Below you'll find the work function and net spin moment per atom of 18 films with (110) faces. Everything was calculated in SIESTA at the PBEsol level. The geometries come from an earlier relaxation with PBE.

```
crystal        crystal structure                     film  work function (eV)  net moment per atom (μB)
Fe3Co2Ni(110)             P4/mmm                    4.1 Å                4.66                      2.14
MnFeNi2(110)              P4/mmm                    3.7 Å                4.26                      2.10
Fe2NiRu(110)              P4/mmm                    4.2 Å                4.55                      1.92
Fe2CoCu(110)                Pmmm                    6.2 Å                4.81                      1.79
Fe3Pd2Pt(110)             P4/mmm                    7.7 Å                4.52                      1.73
MnPtSb(110)         half-Heusler                    8.8 Å                4.40                      1.37
MnNiSb(110)         half-Heusler                    4.2 Å                4.23                      1.34
AlFeCo2(110)              P4/mmm                    8.1 Å                4.65                      1.25
MnInNi2(110)             Heusler                    6.4 Å                4.41                      1.10
CoNiCu(110)                 I4mm                    3.5 Å                4.72                      0.84
AlFe(110)              CsCl type                    8.1 Å                4.46                      0.73
Ni(110)                      fcc                   11.2 Å                4.18                      0.68
CoNiSi(110)         half-Heusler                    5.7 Å                4.44                      0.49
CoNi2Cu3(110)               Pmmm                    6.2 Å                4.99                      0.47
BeCo(110)              CsCl type                    9.2 Å                4.91                      0.26
CoNi3B2(110)                Fmm2                    3.6 Å                4.46                      0.26
Ni3Pt2Si(110)                  –  12 Å, Si at the surface                4.41                      0.17
Al2CoNi(110)              P4/mmm                    6.1 Å                4.71                      0.04
```

CoNi2Cu3(110) has the largest work function here, 4.99 eV. At the other end is Ni(110), with 4.18 eV. As far as this table goes, work function and net spin moment per atom look unrelated.